### Values of substitution energy, change in volume per atom and gap between filled and empty levels for nitrogen-doped crystals

For 6 nitrogen-doped crystals, the substitution energy, change in volume per atom and gap between filled and empty levels were computed with PBE using the unnamed code, and the results are given in the table.

```
crystal    crystal structure                                                              defect  substitution energy (eV)  change in volume (%)  gap between filled and empty levels (eV)
Ga7Sb3As4                 R3                                           N-doped, cell of 28 atoms                       1.3                  -4.8                                       0.0
CdCu2SnS4              I-42m                                           N-doped, cell of 32 atoms                       2.5                  -2.8                                       0.0
Al4SbAs2P              P-42m                                           N-doped, cell of 64 atoms                       0.6                  -2.0                                       0.4
RbNaH2O2                  Pm    N-doped, +1% biaxial strain in the (001) plane, cell of 36 atoms                       4.8                   0.0                                       0.9
BaTiO3                  Cmm2  N-doped, +2.4% biaxial strain in the (110) plane, cell of 30 atoms                       4.9                   0.1                                       0.8
TiO2                  P3_121                                           N-doped, cell of 27 atoms                       5.4                   0.9                                       0.4
```

- Across the table, the gap between filled and empty levels is usually larger where the change in volume per atom is larger.
- Against this tendency, the gap between filled and empty levels of N-doped TiO2 is smaller than that of N-doped RbNaH2O2, 0.4 eV as opposed to 0.9 eV, even though N-doped TiO2 has the larger change in volume per atom of the two (0.9 % as opposed to 0.0 %).
- For the 3 crystals that contain oxygen, the mean gap between filled and empty levels comes to 0.7 eV, whereas the other crystals average 0.1 eV.